## Calculated maximum atomic spin moments of crystals that contain oxygen

For 7 crystals that contain oxygen we tabulate the maximum atomic spin moments. These are computed results, obtained with PBE+U using VASP 6.6.1. We include the mean atomic mass for comparison, but it is derived from the formula rather than from the calculations.

```
crystal      structure  mean atomic mass (u)  max. spin moment of an atom (μB)
Na2Li4MnO5        I4mm                  17.4                               3.1
CrBO3             R-3c                  22.2                               3.0
NaMn3Co4O12       Im-3                  30.8                               3.9
Ca2MnMoO6         R-3m                  32.7                               4.5
Mn6FeSbO12          Cm                  35.0                               4.3
Zr2MnO5           Cmcm                  39.7                               4.6
EuTiO3          I4/mcm                  49.6                               6.7
```

Of the crystals listed, EuTiO3 has the largest maximum atomic spin moment (6.7 μB) and CrBO3 the smallest (3.0 μB). The maximum atomic spin moment and the mean atomic mass tend to rise together: a larger maximum atomic spin moment mostly goes with a higher mean atomic mass. The trend does not hold for Na2Li4MnO5 and CrBO3. Although the maximum atomic spin moment of Na2Li4MnO5 is larger (3.1 μB against 3.0 μB), its mean atomic mass of 17.4 u is lower than the 22.2 u of CrBO3.